## Distance to the site's neighbours, change in volume per atom and density of states near the Fermi level for point defects in crystals that contain phosphorus

Below are the distance to the site's neighbours, change in volume per atom and density of states near the Fermi level of 8 point defects in crystals that contain phosphorus, as calculated using PBE in Quantum ESPRESSO.

| crystal | crystal structure | defect | mean distance to neighbours (Å) | change in volume (%) | DOS within 0.4 eV of the Fermi level (states/eV per atom) |
|---|---|---|---|---|---|
| Mo4BP2C | P-3m1 | Cl-doped, cell of 32 atoms | 2.742 | 1.5 | 0.63 |
| Ca2P | R-3m | 8.33% O, −1% biaxial strain in the (0001) plane | 2.562 | −1.9 | 0.50 |
| Zn3Cu3P4 | P-43m | 6.25% S | 2.479 | 0.3 | 0.39 |
| MoP | WC type | 12.5% Se, −0.8% biaxial strain in the (0001) plane | 2.516 | 0.9 | 0.39 |
| BaAl2P2 | P6_3/mmc | 25% Ge | 2.492 | 3.1 | 0.29 |
| YP | rock salt | 25% Zr | 2.779 | −5.8 | 0.22 |
| AlGa5P2N4 | P3m1 | 8.33% O | 2.127 | 1.4 | 0.09 |
| Li2CuP | P6_3/mmc | Mg-doped, cell of 32 atoms | 2.716 | 1.0 | 0.09 |

Comparing distance to the site's neighbours with density of states near the Fermi level across the table shows no obvious pattern. The distance to the site's neighbours hardly differs between Cl-doped Mo4BP2C and Mg-doped Li2CuP (2.742 Å, 2.716 Å), whereas the density of states near the Fermi level does (0.63 states/eV per atom, 0.09 states/eV per atom).